### Computed values of formation energy and band gap for crystals of space group P3m1 that contain chlorine

For 6 crystals of space group P3m1 that contain chlorine, the table gives the formation energy and band gap as calculated with r2SCAN+D3(BJ) in GPAW 26.7.0. Only the mean atomic mass comes from the formula. It is not an outcome of the calculations.

| crystal | formation energy (eV/atom) | band gap (eV) | mean atomic mass (u) |
|---|---|---|---|
| Mg2BrCl3 | -2.14 | 5.49 | 39.1 |
| Ca2BrCl3 | -2.71 | 5.50 | 44.4 |
| Zn2PCl | -0.57 | 0.00 | 49.3 |
| Zn2BrCl3 | -1.31 | 3.97 | 52.8 |
| Sc2Bi2AsCl | -0.73 | 0.00 | 103.0 |
| Lu2Bi2AsCl | -0.75 | 0.00 | 146.4 |

The formation energy ranges from -2.71 eV/atom for Ca2BrCl3 to -0.57 eV/atom for Zn2PCl. The band gap and the formation energy mostly move in opposite directions: crystals with a larger band gap usually show a lower formation energy.